SIESTA 5.4.2 calculations at the LDA level were carried out for 9 sheets that contain sulfur, and the resulting work function and density of states near the Fermi level are tabulated below. The crystal structures were relaxed beforehand with PBE+D3(BJ).

```
crystal	form	work function (eV)	DOS within 0.2 eV of the Fermi level (states/eV per atom)
Ta2PdSe3S3	2 layers	5.49	0.147
HfTeS	4 layers	4.97	0.229
ZrTaSnS6	2 layers	5.87	0.244
Nb2CS2	2 layers	5.77	0.259
Nb5S8	2 layers	6.06	0.338
VSnS4	3 layers	6.20	0.438
ReMoS4	5 layers	4.72	0.450
HfTaTe2S2	single layer	4.89	0.517
HfVS4	2 layers	6.03	0.528
```

The work function ranges from 4.72 eV for ReMoS4 to 6.20 eV for VSnS4. The values in the table give no indication of a clear link between the work function and the density of states near the Fermi level.